This table gives calculated volume per atom, bulk modulus and density for 15 crystals of three elements. All values come from PBEsol calculations that we run in the unnamed code.

| crystal | structure | volume per atom (Å³) | bulk modulus (GPa) | density (g/cm³) |
|---|---|---|---|---|
| WMoN2 | R3 | 9.9 | 397 | 13.0 |
| V3MoN4 | P-6m2 | 8.7 | 365 | 7.2 |
| TaNb3C4 | Pm-3m | 11.0 | 327 | 9.6 |
| IrWO4 | Cmmm | 10.9 | 292 | 11.2 |
| VMn2Sn | Heusler | 13.1 | 213 | 8.9 |
| Zr2BC | P-3m1 | 13.5 | 200 | 6.3 |
| Ti3Ta3Si4 | Amm2 | 15.1 | 189 | 8.8 |
| Sc5GaN6 | P-62m | 12.8 | 173 | 4.1 |
| Ti3TaCu2 | P4/mmm | 15.0 | 145 | 8.4 |
| Ga2CO | R3m | 12.3 | 144 | 5.6 |
| GdGa3O6 | C2/m | 12.5 | 130 | 6.2 |
| Sc3ZnO | Pm-3m | 16.0 | 110 | 4.5 |
| Cd2SeO | P-4m2 | 20.9 | 70 | 6.3 |
| Y3Zn2Ag | P4/mmm | 22.1 | 69 | 6.3 |
| InAlSb2 | I-42d | 31.7 | 48 | 5.0 |

Most crystals follow one pattern here: the higher the bulk modulus, the higher the density. Sc5GaN6 does not follow this trend. Its bulk modulus is higher than that of Y3Zn2Ag (173 GPa against 69 GPa), but its density is lower (4.1 g/cm³ against 6.3 g/cm³). For the density, we find a mean of 5.3 g/cm³ among the 3 crystals that contain gallium and a mean of 8.0 g/cm³ among the others. Of all the crystals here, WMoN2 shows the highest density, at 13.0 g/cm³, while Sc5GaN6 shows the lowest density, at 4.1 g/cm³.